For this exercise, 13 point defects in crystals that contain oxygen were calculated with r2SCAN in VASP, and the table gives their distance to the site's neighbours and change in volume per atom.

| crystal | crystal structure | defect | mean distance to neighbours (Å) | change in volume (%) |
|---|---|---|---|---|
| LaP3O9 | C222_1 | N-doped, cell of 26 atoms | 1.60 | 1.341 |
| BaCu2O2 | I4_1/amd | 25% H | 1.66 | 0.305 |
| NaNO3 | R-3c | 12.5% Ge | 1.71 | 3.579 |
| Mg2Zn3O5 | Imm2 | Al-doped, cell of 30 atoms | 1.80 | 0.117 |
| MgZn2Cd3O6 | P3m1 | Al-doped, cell of 36 atoms | 1.81 | -0.873 |
| InCu7O4 | C2/m | Mg-doped, cell of 24 atoms | 1.93 | -0.762 |
| WO3 | ReO3 type | 16.7% N | 1.95 | 2.253 |
| K2Al2Sb2O7 | P-3m1 | Sn-doped, cell of 26 atoms | 1.96 | 1.094 |
| Ta2O5 | C2/m | 5% N | 1.99 | 3.107 |
| Ga2O3 | C2/m | Hf-doped, cell of 30 atoms | 2.08 | 4.323 |
| ZrHf3O8 | Pmm2 | 12.5% N | 2.10 | 1.812 |
| CdO | rock salt | Mg-doped, cell of 32 atoms | 2.21 | -1.627 |
| Zr3HfO8 | I-42m | 8.33% Y | 2.25 | 1.016 |

Of the crystals in the table, Zr3HfO8 with 8.33% Y has the largest distance to the site's neighbours, 2.25 Å, and N-doped LaP3O9 the smallest, 1.60 Å. For this set, the change in volume per atom and the distance to the site's neighbours appear to be unrelated.